Mean nearest-neighbour distances of crystals of space group R32, calculated values

I computed the mean nearest-neighbour distances for 6 crystals of space group R32 with optB86b-vdW, using VASP 6.6.1, and collect the results in the following table. I did not calculate the mean atomic mass. It is fixed by the chemical formula alone.

```
crystal  mean atomic mass (u)  mean nearest-neighbour distance (Å)
Au5Sn                   183.9                                2.924
AgAu5                   182.1                                2.885
Au5Pd                   181.9                                2.855
W2MoC3                   83.3                                2.198
WMo2C3                   68.6                                2.195
Ta2VN3                   75.8                                2.168
```

The mean nearest-neighbour distance ranges from 2.168 Å for Ta2VN3 up to 2.924 Å for Au5Sn. In most cases, the crystal with the larger mean nearest-neighbour distance also has the higher mean atomic mass. I note an exception in WMo2C3 and Ta2VN3: WMo2C3 has the larger mean nearest-neighbour distance (2.195 Å, against 2.168 Å for Ta2VN3), while its mean atomic mass of 68.6 u is lower than the 75.8 u of Ta2VN3.